In a series of VASP 6.6.1 calculations with PBEsol, the Grüneisen parameter, Poisson's ratio and heat capacity at 300 K were determined for 8 crystals that contain antimony, and the table summarizes the outcome.

| crystal | structure | Grüneisen parameter at 300 K | Poisson's ratio | isobaric heat capacity at 300 K (J/(K·mol of atoms)) |
|---|---|---|---|---|
| Li2CuSb | F-43m | 1.71 | 0.2304 | 23.25 |
| ScNiSb | half-Heusler | 1.60 | 0.2389 | 23.55 |
| LuNiSb | half-Heusler | 1.65 | 0.2396 | 24.23 |
| Sc4SbP3 | Pm-3m | 1.58 | 0.2455 | 22.97 |
| La4SbAs3 | Pm-3m | 1.54 | 0.2591 | 24.57 |
| AlInSbAs | P3m1 | 0.51 | 0.2916 | 23.30 |
| In4SbP3 | I-42m | 0.54 | 0.2919 | 23.13 |
| K2AuSb | Cmcm | 1.44 | 0.2997 | 25.55 |

- On the whole, the Poisson's ratio is lower where the Grüneisen parameter is larger, even if not every pair of crystals follows this pattern.
- One pair that departs from this trend is K2AuSb and AlInSbAs. Although the Grüneisen parameter of K2AuSb is larger (1.44 compared with 0.51), its Poisson's ratio of 0.2997 is higher than the 0.2916 found for AlInSbAs.
- At the upper end of the Grüneisen parameter values stands Li2CuSb with 1.71, and at the lower end stands AlInSbAs with 0.51.